The 9 films that contain oxygen considered here were each calculated with HSE06, using VASP, and their electron affinity, minimum direct gap and ionisation energy are collected in the table. The crystal structures used in these calculations had previously been relaxed with LDA.

```json
[
  {"crystal": "Hf3Ti2O10(100)", "crystal structure": "–", "film": "9 Å, Ti at the surface", "electron affinity (eV)": 3.59, "minimum direct gap (eV)": 3.1, "ionisation energy (eV)": 6.710},
  {"crystal": "TiO2(001)", "crystal structure": "P4_2/mnm", "film": "7.3 Å", "electron affinity (eV)": 3.44, "minimum direct gap (eV)": 3.3, "ionisation energy (eV)": 6.600},
  {"crystal": "InGaZnO4(11-20)", "crystal structure": "R3m", "film": "4.9 Å", "electron affinity (eV)": 4.03, "minimum direct gap (eV)": 2.7, "ionisation energy (eV)": 6.686},
  {"crystal": "CeO2(100)", "crystal structure": "I4_1/amd", "film": "8.5 Å", "electron affinity (eV)": 2.62, "minimum direct gap (eV)": 3.5, "ionisation energy (eV)": 6.115},
  {"crystal": "ScInCu2O4(010)", "crystal structure": "C2/m", "film": "4.8 Å", "electron affinity (eV)": 3.10, "minimum direct gap (eV)": 1.9, "ionisation energy (eV)": 4.912},
  {"crystal": "GeO2(0001)", "crystal structure": "P3_121", "film": "9.4 Å", "electron affinity (eV)": 4.64, "minimum direct gap (eV)": 4.8, "ionisation energy (eV)": 9.412},
  {"crystal": "CuBiSeO(100)", "crystal structure": "P4/nmm", "film": "3.9 Å", "electron affinity (eV)": 3.04, "minimum direct gap (eV)": 1.4, "ionisation energy (eV)": 4.201},
  {"crystal": "SiO2(001)", "crystal structure": "P4_12_12", "film": "5.2 Å", "electron affinity (eV)": 3.94, "minimum direct gap (eV)": 5.1, "ionisation energy (eV)": 8.986},
  {"crystal": "Hf3Sn2O10(100)", "crystal structure": "–", "film": "9 Å, Sn at the surface", "electron affinity (eV)": 4.48, "minimum direct gap (eV)": 2.2, "ionisation energy (eV)": 6.381}
]
```

In the majority of cases, the crystals of larger minimum direct gap are also those of higher ionisation energy. One departure from the trend concerns CeO2(100) and InGaZnO4(11-20). With 3.5 eV against 2.7 eV, CeO2(100) has the larger minimum direct gap, but its ionisation energy (6.115 eV) is lower than that of InGaZnO4(11-20) (6.686 eV). The highest ionisation energy in the table belongs to GeO2(0001), with 9.412 eV. At the other end of the range lies CuBiSeO(100), with 4.201 eV.